## Gap between filled and empty levels and maximum atomic spin moment in a set of point defects in crystals that contain zirconium

The values in the following table are gap between filled and empty levels and maximum atomic spin moment for 7 point defects in crystals that contain zirconium, all computed with mBJ in VASP. The structures used here come from earlier relaxations with r2SCAN.

| crystal | crystal structure | defect | gap between filled and empty levels (eV) | max. spin moment of an atom (μB) |
|---|---|---|---|---|
| ZrHf3O8 | Amm2 | Ta-doped, cell of 24 atoms | 0.96 | 0.797 |
| Zr3TiO8 | P-43m | 12.5% N | 0.00 | 0.599 |
| ZrO2 | P4_2/nmc | Na-doped, cell of 24 atoms | 0.00 | 0.493 |
| ZrHfTi2O8 | Imm2 | 25% Al | 0.06 | 0.338 |
| Ba4Zr2HfTiO12 | I4mm | 8.33% N | 2.43 | 0.552 |
| Zr3SiO8 | Cmmm | Nb-doped, cell of 24 atoms | 1.69 | 0.902 |
| ZrHfO4 | Pc | 6.25% N | 2.82 | 0.551 |

Across these crystals, the gap between filled and empty levels does not follow the maximum atomic spin moment in any obvious way. The maximum atomic spin moment is largest for Nb-doped Zr3SiO8, with 0.902 μB, and smallest for ZrHfTi2O8 with 25% Al, with 0.338 μB. The mean maximum atomic spin moment is 0.496 μB for the 3 crystals that contain titanium and 0.686 μB for the rest.